Crystals that contain tungsten: density of states near the Fermi level, Fermi velocity and mean nearest-neighbour distance

PBEsol calculations in the unnamed code supplied the density of states near the Fermi level, Fermi velocity and mean nearest-neighbour distance of the 11 crystals that contain tungsten in the following table.

```
crystal           DOS within 0.2 eV of the Fermi level (states/eV per atom)  mean Fermi velocity (×10⁵ m/s)  mean nearest-neighbour distance (Å)
ZrW (Cmmm)                                                              1.2                            5.25                                2.850
TaNbW2 (P4/mmm)                                                         0.6                            7.07                                2.777
CuW (R-3m)                                                              0.6                            5.75                                2.676
WAs2 (I4/mmm)                                                           0.6                            5.60                                2.648
AlIr2W (P4/mmm)                                                         0.2                            7.94                                2.625
AgW2 (CdI2 type)                                                        0.7                            4.49                                2.621
AlCu2W (P4/mmm)                                                         0.3                            6.84                                2.546
Al2CoW (P4/mmm)                                                         0.5                            4.11                                2.506
WMoC2 (P-6m2)                                                           0.2                            5.49                                2.185
TiWN2 (P-6m2)                                                           0.2                            2.40                                2.139
WC (wurtzite)                                                           0.2                            3.44                                1.972
```

ZrW shows the largest mean nearest-neighbour distance in the table (2.850 Å), WC the smallest (1.972 Å). The density of states near the Fermi level and the mean nearest-neighbour distance broadly go together: crystals whose density of states near the Fermi level is higher mostly have a larger mean nearest-neighbour distance. A departure from this is found for Al2CoW and AlIr2W. Although the density of states near the Fermi level of Al2CoW is higher (0.5 states/eV per atom versus 0.2 states/eV per atom), its mean nearest-neighbour distance is smaller (2.506 Å versus 2.625 Å).